Volume per atom and density for a set of crystals that contain carbon

For 6 crystals that contain carbon, we calculated the volume per atom and density with PBE, using the unnamed plane-wave code. The results are collected in the table. The mean atomic mass in the table is not a result of the calculations. It follows directly from the chemical formula.

```
crystal	structure	mean atomic mass (u)	volume per atom (Å³)	density (g/cm³)
SiC	Ibam	20.0	10.9	3.05
SiC	Pm	20.0	10.9	3.06
BaC5	P6/mmm	32.9	10.5	5.20
TaC3	P6_3/mmc	54.2	9.8	9.17
NbC2	P4/nmm	39.0	9.7	6.69
ZnC2	I4_1/amd	29.8	8.8	5.62
```

In most cases, the crystals whose density is higher are also those whose mean atomic mass is higher. Not every pair fits. Take ZnC2 (density 5.62 g/cm³, mean atomic mass 29.8 u) and BaC5 (density 5.20 g/cm³, mean atomic mass 32.9 u): ZnC2 has the higher density, yet its mean atomic mass is lower. Density is the mean atomic mass divided by the volume per atom. The atoms of BaC5 are heavier, but its volume per atom is 10.5 Å³, compared with 8.8 Å³ for ZnC2. This larger volume outweighs the heavier mass, so BaC5 is the less dense of the two. Of all crystals in the table, TaC3 has the highest density (9.17 g/cm³), and SiC (Ibam) has the lowest density (3.05 g/cm³).

Measured volumes are usually slightly smaller than those from PBE, and measured densities are correspondingly slightly higher.